Calculated Young's modulus, elastic constant C12 and elastic constant C44 of elemental crystals

The table lists the Young's modulus, elastic constant C12 and elastic constant C44 of 9 elemental crystals, as calculated with WC in GPAW.

| crystal | Young's modulus (GPa) | C12 (GPa) | C44 (GPa) |
|---|---|---|---|
| Nb (bcc) | 78.86 | 142.0 | 15.57 |
| Sn (diamond) | 55.78 | 32.0 | 27.62 |
| Sc (fcc) | 63.86 | 44.5 | 34.67 |
| Ge (diamond) | 112.88 | 45.1 | 56.06 |
| Si (diamond) | 151.55 | 62.7 | 73.64 |
| Ta (bcc) | 188.46 | 168.7 | 78.67 |
| Ru (fcc) | 499.55 | 244.2 | 261.43 |
| Ir (fcc) | 589.72 | 254.5 | 278.01 |
| C (diamond) | 1139.38 | 139.4 | 573.06 |

A general tendency is observed for the elastic constant C44 and the Young's modulus to rise together. The tendency is not followed by Sn and Nb. Although the elastic constant C44 of Sn is higher (27.62 GPa against 15.57 GPa), its Young's modulus is lower than that of Nb (55.78 GPa against 78.86 GPa). The Young's modulus ranges from 55.78 GPa for Sn to 1139.38 GPa for C.